For 9 crystals with the rock-salt structure that contain selenium, the table gives the density, band gap and lattice parameter a as calculated with rSCAN using VASP 6.6.1. The column of mean atomic mass is taken from the formula of each crystal.

```
crystal	density (g/cm³)	band gap (eV)	a (Å)	mean atomic mass (u)
ZnSe	6.384	0.000	5.32	72
MgSe	4.215	2.397	5.46	52
ScSe	5.053	0.000	5.46	62
YSe	5.854	0.000	5.75	84
CaSe	3.780	2.486	5.94	60
BiSe	8.327	0.000	6.12	144
PbSe	8.114	0.636	6.16	143
SrSe	4.483	2.614	6.27	83
BaSe	4.904	2.352	6.64	108
```

As a rule, the band gap is smaller where the density is higher, with some exceptions. Compared with ScSe, PbSe has the higher density (8.114 g/cm³ against 5.053 g/cm³) and still the larger band gap (0.636 eV against 0.000 eV). The band gap follows no single direction along MgSe 2.397 eV, CaSe 2.486 eV, SrSe 2.614 eV, BaSe 2.352 eV, where only one element changes down its group.